**Single layers: calculated electron affinity, minimum direct gap and ionisation energy**

Below are the electron affinity, minimum direct gap and ionisation energy for 9 single layers. All values come from rev-vdW-DF2 calculations that I ran in VASP 6.6.1. The crystal structures were relaxed beforehand with PBEsol.

```
crystal	electron affinity (eV)	minimum direct gap (eV)	ionisation energy (eV)
Hf2SnS6	5.6	1.580	6.679
ZrHf2S6	5.4	1.218	6.494
PbP	4.9	0.574	5.472
GeSb2Te2Se2	4.8	0.334	5.046
Bi2Sb2Te5S	4.6	0.972	5.205
ZnTe	4.4	0.819	5.225
Sb2As2Te5S	4.4	0.526	4.775
GeP	4.1	1.792	5.785
SiP	4.1	1.933	5.955
```

- Of all entries, SiP shows the largest minimum direct gap (1.933 eV), while GeSb2Te2Se2 shows the smallest minimum direct gap (0.334 eV).
- The data show a positive link between minimum direct gap and ionisation energy, although some crystals may not follow it.
- An example against the trend: Bi2Sb2Te5S has a larger minimum direct gap than PbP, 0.972 eV compared with 0.574 eV, and still a lower ionisation energy, 5.205 eV compared with 5.472 eV.